We calculated mean nearest-neighbour distance and density for 8 crystals of four elements. All values come from PET-OMat-S calculations carried out in UPET 0.3.1.

```
crystal    structure  mean nearest-neighbour distance (Å)  density (g/cm³)
Al4GaBN6          Cm                               1.7956            3.762
CrInFeO4         R3m                               2.0436            5.415
VAlCoCu         P4mm                               2.4950            6.721
AlGaAsP           Pm                               2.4089            3.787
Na6AsPO8         P23                               1.9058            2.764
Ti2TaVSi4       Pmmm                               2.5529            6.263
Ba2VAlO6        Pmm2                               2.0497            5.844
Al2GaInN4         P1                               1.9498            5.049
```

- In density, the table spans from Na6AsPO8, at 2.764 g/cm³, up to VAlCoCu, at 6.721 g/cm³.
- In most pairs of crystals, the one with the higher density also has the larger mean nearest-neighbour distance.
- A departure from this pattern is seen for CrInFeO4 and AlGaAsP. Their densities are 5.415 g/cm³ and 3.787 g/cm³, so CrInFeO4 has the higher density, but the mean nearest-neighbour distances are 2.0436 Å and 2.4089 Å, so the mean nearest-neighbour distance of CrInFeO4 is smaller.

The calculations describe the crystals as given, but they cannot show whether each one can be made, and some have so far existed only on paper.